Point defects in crystals that contain tantalum and their calculated defect formation energy and maximum shift of a host atom

The table lists the defect formation energy and maximum shift of a host atom of 18 point defects in crystals that contain tantalum, calculated with SevenNet-l3i5 in SevenNet.

```
crystal,crystal structure,defect,defect formation energy (eV),max. shift of a host atom (Å)
TaNbO5,P2_1/m,"O vacancy (site 4 of 4), cell of 27 atoms",5.1,0.42
Y2TaNbO8,P2,"Ta interstitial, cell of 25 atoms",4.1,0.34
Ba2ScTaO6,P4/mmm,"O vacancy (next to 2 Sc), cell of 29 atoms",5.3,0.32
TiTaPb2O6,P4/mmm,"Pb vacancy, cell of 29 atoms",-1.8,0.28
TaNbAl2O8,Pnc2,"Ta vacancy, cell of 47 atoms",17.4,0.24
K3TaNb2O9,P4mm,"O vacancy (site 3 of 6), cell of 29 atoms",5.7,0.21
Li2TaNbO6,R3,"Nb-on-Li antisite (site 2 of 2), cell of 40 atoms",2.6,0.20
TaSi4C5,P3m1,"C-on-Si antisite (site 3 of 4), cell of 40 atoms",4.4,0.19
ZrTaS4,–,"Zr vacancy, sheet, cell of 35 atoms",4.4,0.18
TaWCN,Pmm2,"Ta vacancy, cell of 31 atoms",2.4,0.17
K2TaNbO6,Cm,"K vacancy (site 1 of 2), cell of 29 atoms",4.0,0.16
TaWSe4,–,"Ta vacancy, sheet, cell of 35 atoms",3.3,0.15
TiTaAl4,Amm2,"Al vacancy (site 4 of 4), cell of 35 atoms",2.1,0.09
ScTaC2,R-3m,"Ta-on-Sc antisite, cell of 28 atoms",-0.1,0.07
Sc2Ta2GaAs,F222,"Sc-on-Ga antisite, cell of 36 atoms",2.3,0.06
TaMo,R-3m,"Mo-on-Ta antisite (next to 2 Mo and 6 Ta), cell of 32 atoms",0.1,0.04
Ta2VC3,P-3m1,"Ta-on-V antisite, cell of 24 atoms",-0.3,0.03
MgTaNbO6,P4_2nm,"Ta-on-Nb antisite, cell of 36 atoms",-1.2,0.01
```

Crystals with a higher defect formation energy tend to have a larger maximum shift of a host atom as well. The tendency does not hold for the Ta vacancy in TaWSe4 compared with the Pb vacancy in TiTaPb2O6. Although the defect formation energy of the Ta vacancy in TaWSe4 is higher, 3.3 eV as opposed to -1.8 eV, its maximum shift of a host atom of 0.15 Å is smaller than the 0.28 Å of the Pb vacancy in TiTaPb2O6. The O vacancy in K3TaNb2O9 and the Ta interstitial in Y2TaNbO8 also do not follow the trend. The defect formation energy is higher for the O vacancy in K3TaNb2O9 (5.7 eV) than for the Ta interstitial in Y2TaNbO8 (4.1 eV), while the maximum shift of a host atom of the O vacancy in K3TaNb2O9 (0.21 Å) is smaller than that of the Ta interstitial in Y2TaNbO8 (0.34 Å). Of the crystals listed, 9 contain oxygen. Their mean maximum shift of a host atom is 0.24 Å, while that of the others is 0.11 Å.

Only neutral defects are treated here, and the energies assume exchange of atoms with the pure elements.